# Band gaps across crystals that contain oxygen

Below you'll find band gaps for 8 crystals that contain oxygen. These are calculated values (LDA, run in the unnamed plane-wave code). The mean atomic mass doesn't come out of the calculations at all. It is fixed by the formula.

| crystal | structure | band gap (eV) | mean atomic mass (u) |
|---|---|---|---|
| B2O3 | Cmc2_1 | 8.57 | 13.9 |
| TiO2 | baddeleyite | 2.20 | 26.6 |
| SrO2 | Pnma | 2.78 | 39.9 |
| OsO4 | C2/c | 3.24 | 50.8 |
| Ba2TiO4 | P4/mmm | 1.97 | 55.2 |
| SrWO4 | I4_1/a | 4.42 | 55.9 |
| LaOF | P4/nmm | 4.57 | 58.0 |
| HfO2 | Pbca | 4.23 | 70.2 |

At the top end for band gap is B2O3 with 8.57 eV. At the bottom is Ba2TiO4 with 1.97 eV. Comparing the mean atomic mass with the band gap across the table, there is no clear pattern.

Band gaps calculated with LDA are usually smaller than measured ones.